The table that follows reports the Debye temperature, volume per atom, longitudinal speed of sound and shear modulus of 15 elemental crystals, each calculated with MACE-MPA-0 in MACE 0.3.16.

| crystal | elastic Debye temperature (K) | volume per atom (Å³) | longitudinal speed of sound (km/s) | shear modulus (GPa) |
|---|---|---|---|---|
| Pd (fcc) | 271 | 15.520 | 4.21 | 46.3 |
| C (P4_32_12) | 2048 | 5.482 | 16.88 | 445.9 |
| V (bcc) | 255 | 13.223 | 5.76 | 20.3 |
| Tc (fcc) | 370 | 14.690 | 5.85 | 80.9 |
| Ta (bcc) | 185 | 18.274 | 3.89 | 34.3 |
| Sb (Pm-3m) | 202 | 29.967 | 3.42 | 24.2 |
| Fe (fcc) | 432 | 10.295 | 4.27 | 75.6 |
| Pt (fcc) | 208 | 15.720 | 3.91 | 49.1 |
| Co (fcc) | 513 | 10.901 | 6.22 | 105.5 |
| Zn (hcp) | 238 | 15.183 | 3.44 | 22.2 |
| Ag (fcc) | 208 | 18.018 | 3.44 | 26.2 |
| Ni (fcc) | 489 | 10.916 | 6.19 | 94.9 |
| Ac (fcc) | 144 | 45.159 | 2.67 | 20.2 |
| Te (Pm-3m) | 131 | 32.618 | 2.92 | 10.1 |
| C (diamond) | 1951 | 5.725 | 16.02 | 401.3 |

The longitudinal speed of sound ranges from 2.67 km/s for Ac up to 16.88 km/s for C (P4_32_12). There is a broad tendency for the longitudinal speed of sound to be higher in crystals whose Debye temperature is higher. The trend does not hold for Zn and Ta. Although the Debye temperature of Zn, 238 K, is higher than that of Ta, 185 K, its longitudinal speed of sound is lower, at 3.44 km/s against 3.89 km/s.